Here we compare density of states at the Fermi level and formation energy for 11 crystals of space group P3m1. The values come from calculations with LDA, run in SIESTA 5.4.2. Mean atomic mass needs no calculation. The formula alone gives it.

| crystal | DOS at the Fermi level (states/eV per atom) | mean atomic mass (u) | formation energy (eV/atom) |
|---|---|---|---|
| SiC | 0.22 | 20.0 | 0.46 |
| CdGeN2 | 0.13 | 53.3 | -0.09 |
| GeSn2Te3SeS2 | 0.50 | 92.9 | -0.19 |
| PtSn2Te3SeS2 | 0.37 | 106.5 | -0.28 |
| VSn2Te3SeS2 | 0.65 | 90.5 | -0.33 |
| VPbCO | 0.23 | 71.5 | -0.53 |
| AlGaAsN | 0.14 | 46.4 | -0.56 |
| ZrSn2Te3SeS2 | 0.33 | 94.9 | -0.60 |
| TaMoSe2S2 | 0.50 | 83.2 | -0.99 |
| Ti2TeSe2S | 0.50 | 68.9 | -1.03 |
| TiMoSe2S2 | 0.21 | 61.0 | -1.08 |

The highest density of states at the Fermi level belongs to VSn2Te3SeS2 (0.65 states/eV per atom). The lowest density of states at the Fermi level belongs to CdGeN2 (0.13 states/eV per atom). Mean atomic mass and density of states at the Fermi level tend to move together. Where the mean atomic mass is higher, the density of states at the Fermi level is mostly higher. Take PtSn2Te3SeS2 and VSn2Te3SeS2. PtSn2Te3SeS2 has the higher mean atomic mass, 106.5 u against 90.5 u. But its density of states at the Fermi level is lower, 0.37 states/eV per atom against 0.65 states/eV per atom. The 7 crystals that contain selenium have a mean density of states at the Fermi level of 0.44 states/eV per atom. The others average 0.18 states/eV per atom.